**Density, formation energy and mean nearest-neighbour distance of crystals of space group Cm that contain bismuth**

Listed are 12 crystals of space group Cm that contain bismuth with their density, formation energy and mean nearest-neighbour distance, as calculated with r2SCAN in the unnamed code. Mean atomic mass is fixed by the formula and needs no calculation.

| crystal | density (g/cm³) | mean atomic mass (u) | formation energy (eV/atom) | mean nearest-neighbour distance (Å) |
|---|---|---|---|---|
| Ga4BiSbAsP | 5.762 | 89.44 | −0.22 | 2.47 |
| Ga4Bi2AsP | 6.285 | 100.34 | −0.15 | 2.49 |
| AlIn2BiAs2 | 5.804 | 102.57 | −0.29 | 2.58 |
| Ni3Sn3Bi | 9.484 | 105.88 | −0.10 | 2.61 |
| In4BiSbP2 | 5.701 | 106.50 | −0.19 | 2.64 |
| In5Bi2AsP2 | 6.076 | 112.89 | −0.21 | 2.65 |
| Al2GaCd3Bi3Te3 | 6.058 | 122.55 | −0.28 | 2.73 |
| Ge2BiSbTe5 | 6.241 | 123.78 | −0.07 | 2.81 |
| AlGa2Cd3Bi3Te3 | 6.234 | 126.12 | −0.27 | 2.74 |
| Ge2Bi2Te4Se | 6.501 | 128.07 | −0.13 | 2.80 |
| Bi5SbAs6 | 7.634 | 134.68 | 0.06 | 2.68 |
| TaNb2Bi3 | 11.985 | 165.62 | 0.35 | 2.87 |

TaNb2Bi3 has the highest formation energy in the table, at 0.35 eV/atom, and AlIn2BiAs2 the lowest, at −0.29 eV/atom. The formation energy broadly follows the density: crystals whose density is higher mostly have a higher formation energy. The tendency does not hold for Al2GaCd3Bi3Te3 and In4BiSbP2: the density of Al2GaCd3Bi3Te3 is higher (6.058 g/cm³ against 5.701 g/cm³), while its formation energy is lower (−0.28 eV/atom against −0.19 eV/atom). Averaged over the 3 crystals that contain aluminium, the formation energy is −0.28 eV/atom, compared with −0.07 eV/atom for the rest.